## Crystals of space group P4/nmm that contain molybdenum: mean nearest-neighbour distance and shear modulus

Listed here are 8 crystals of space group P4/nmm that contain molybdenum with their mean nearest-neighbour distance and shear modulus, all calculated at the PET-OMat-S level using UPET.

| crystal | mean nearest-neighbour distance (Å) | shear modulus (GPa) |
|---|---|---|
| MoO3 | 1.803 | 61 |
| NbMoN | 2.174 | 141 |
| Cu3Mo2 | 2.582 | 22 |
| MoSiGe | 2.615 | 133 |
| TiCuMo | 2.636 | 76 |
| Nb2NiWMo4 | 2.724 | 75 |
| Ta4Co2WMo | 2.734 | 87 |
| NbMo | 2.777 | 61 |

The largest mean nearest-neighbour distance belongs to NbMo (2.777 Å), the smallest mean nearest-neighbour distance to MoO3 (1.803 Å). In this table there is no clear relation between mean nearest-neighbour distance and shear modulus. For Cu3Mo2 and MoSiGe the mean nearest-neighbour distance is almost equal (2.582 Å, 2.615 Å), whereas the shear modulus is 22 GPa for one and 133 GPa for the other.